We consider 11 crystals of four elements. Their Poisson's ratio, Young's modulus and volume per atom were calculated with UPET at the PET-MAD-S 1.6 level and are listed below. Whether all of these crystals can actually be made is not shown by calculations of this kind, and some of them exist only on paper.

```
crystal      structure  Poisson's ratio  Young's modulus (GPa)  volume per atom (Å³)
CsGeI2Br        P4/mmm             0.26                  29.81                  39.2
CdHg4Te4Se          P1             0.36                  33.15                  34.2
GaCuTeS             Cc             0.30                  76.63                  22.7
In5Ag4AuSn2         Cm             0.38                  38.00                  22.4
Al4Cd2Se3S5         Cm             0.32                  86.21                  20.7
Sr2AuPd3Ge4       C222             0.33                  81.48                  20.2
AlGaIn2S6           R3             0.35                  76.51                  19.8
Cu6MoSnS8           Pm             0.35                  67.73                  18.8
Ti6VW3Si6         P312             0.25                 260.66                  14.9
Al2B4AsP5         Pmm2             0.20                 215.83                  14.6
HfTi2VN4          Pmm2             0.22                 446.21                   9.8
```

In general, a higher Poisson's ratio goes together with a lower Young's modulus. An exception is AlGaIn2S6. Its Poisson's ratio of 0.35 exceeds the 0.26 of CsGeI2Br, but its Young's modulus, 76.51 GPa, is higher than that of CsGeI2Br, 29.81 GPa. The Poisson's ratio is highest for In5Ag4AuSn2, at 0.38, and lowest for Al2B4AsP5, at 0.20.